Films with (10-10) faces and their minimum direct gap, electron affinity and ionisation energy

Below you'll find the minimum direct gap, electron affinity and ionisation energy of 10 films with (10-10) faces. Everything was calculated in VASP at the PW91 level. The structures themselves were relaxed beforehand with PBEsol.

```
crystal             crystal structure              film  minimum direct gap (eV)  electron affinity (eV)  ionisation energy (eV)
LiGaS2(10-10)                   P-3m1             9.2 Å                      1.7                     4.7                     6.3
BeO(10-10)                   wurtzite            18.7 Å                      5.8                     1.4                     7.1
SiC(10-10)                     P6_3mc  10.7 Å, H-capped                      2.6                     2.5                     5.1
CdPb2SeS2(10-10)                P-3m1            14.2 Å                      1.1                     4.0                     4.8
NaS(10-10)                      P-62m            17.6 Å                      1.2                     3.4                     3.7
Si(10-10)                    P6_3/mmc   9.9 Å, H-capped                      0.8                     3.8                     4.6
Al2S3(10-10)                     R-3c             3.5 Å                      3.0                     3.4                     6.3
ZnO(10-10)                   wurtzite             5.6 Å                      1.3                     4.5                     5.9
Al6SbAs3P2(10-10)                P31m            12.0 Å                      1.6                     3.9                     5.4
Al2Ga3InSb6(10-10)               P31m            19.7 Å                      0.6                     4.0                     4.6
```

Roughly speaking, crystals with a higher ionisation energy tend to have a larger minimum direct gap too. One exception is ZnO(10-10) against SiC(10-10): ZnO(10-10) has the higher ionisation energy (5.9 eV versus 5.1 eV), but its minimum direct gap is smaller, 1.3 eV versus 2.6 eV. The range of minimum direct gap runs from 0.6 eV for Al2Ga3InSb6(10-10) up to 5.8 eV for BeO(10-10).